Calculated values of band gap and volume per atom are given for 10 crystals of three elements. All calculations were carried out in GPAW at the WC level.

| crystal | structure | band gap (eV) | volume per atom (Å³) |
|---|---|---|---|
| LiZnN | half-Heusler | 0.618 | 9.65 |
| NbMoC2 | P4/mmm | 0.000 | 10.60 |
| Co2RuMo | P4/mmm | 0.000 | 12.16 |
| BaTiO3 | Amm2 | 2.073 | 12.78 |
| RbBrO3 | R3m | 3.600 | 17.95 |
| MgAl2S4 | spinel | 2.426 | 18.74 |
| Al2AsP | P-4m2 | 1.115 | 21.67 |
| InAuSn | half-Heusler | 0.000 | 24.06 |
| LiCdCl3 | cubic perovskite | 1.746 | 26.63 |
| InAlSb2 | P-4m2 | 0.528 | 31.51 |

No clear relation between band gap and volume per atom is apparent in this table. Band gaps calculated with WC are usually smaller than measured ones.